For 12 crystals that contain tungsten, density, formation energy and volume per atom were calculated with r2SCAN in VASP and are tabulated below. The column of mean atomic mass follows directly from each formula.

```
crystal       structure  mean atomic mass (u)  density (g/cm³)  formation energy (eV/atom)  volume per atom (Å³)
WMo3N4           P6_3mc                  66.0            10.84                     -0.4794                  10.1
Ti3VW2N6           Amm2                  53.9             9.36                     -1.2501                   9.6
TaNbWSi6           I4mm                  69.6             8.16                     -0.3629                  14.2
WSb2             I4/mcm                 142.5            11.28                      0.3763                  21.0
HfW2SnO10            Pm                  58.9             7.62                     -2.3866                  12.8
ZrTiW12            Cmmm                 167.5            17.05                      0.0278                  16.3
Pt2WSi3          Pmc2_1                 109.7            12.34                     -0.5530                  14.8
TaW4Mo3              Pm                 150.5            15.30                      0.0836                  16.3
Nb2PtIrW2Mo2         P1                 141.6            14.62                     -0.1950                  16.1
WSnSe4             Imma                 103.1             6.52                     -0.3420                  26.2
AlW2N3            P-6m2                  72.8            12.29                     -0.4196                   9.8
Ta3WC4             Pmmm                  96.8            14.68                     -0.4795                  11.0
```

- Among these crystals, WSnSe4 shows the largest volume per atom and Ti3VW2N6 the smallest, with 26.2 Å³ and 9.6 Å³.
- Crystals with a higher mean atomic mass mostly have a larger volume per atom as well.
- Compared with HfW2SnO10, AlW2N3 has a higher mean atomic mass, 72.8 u against 58.9 u, but a smaller volume per atom, 9.8 Å³ against 12.8 Å³.
- ZrTiW12 likewise departs from the trend relative to WSnSe4, combining a higher mean atomic mass (167.5 u vs. 103.1 u) with a smaller volume per atom (16.3 Å³ vs. 26.2 Å³).
- The mean volume per atom is 9.8 Å³ for the 3 crystals that contain nitrogen and 16.5 Å³ for all others.